## Density and volume per atom across crystals of three elements

Take 13 crystals of three elements. Their density and volume per atom, as listed below, were obtained from PBEsol calculations in VASP. The mean atomic mass is given by the composition. The calculations do not produce it.

```
crystal            density (g/cm³)  mean atomic mass (u)  volume per atom (Å³)
Ga4InSb5 (R3m)               5.595                100.25                 29.75
In2Ni3Ag3 (Pm)              10.082                 91.17                 15.02
MgGaIn2 (F222)               6.099                 80.92                 22.03
NiCu6Pt (P-6m2)             11.184                 79.38                 11.79
InAg7O4 (C2/m)               7.316                 77.83                 17.66
ZrHfN2 (P4mm)               10.688                 74.43                 11.56
Nb4WSi5 (R-3m)               7.077                 69.59                 16.33
ScBiO3 (P6_3/mmc)            6.664                 60.39                 15.05
WMoO6 (P-1)                  5.789                 46.97                 13.47
TbVO4 (I4_1/amd)             5.689                 45.64                 13.32
Al4CoCu (I422)               4.595                 38.40                 13.88
MnNi2O4 (spinel)             5.846                 33.76                  9.59
GeSnC12 (R3m)                5.166                 23.96                  7.70
```

Put the volume per atom next to the mean atomic mass. Where the volume per atom is larger, the mean atomic mass is mostly higher as well. Not every pair follows this. For ScBiO3, the volume per atom is 15.05 Å³, above the 11.79 Å³ of NiCu6Pt. But the mean atomic mass of ScBiO3 is 60.39 u, which is lower than the 79.38 u of NiCu6Pt. 4 of the crystals contain indium. Their average volume per atom comes to 21.12 Å³. The other crystals average 12.52 Å³.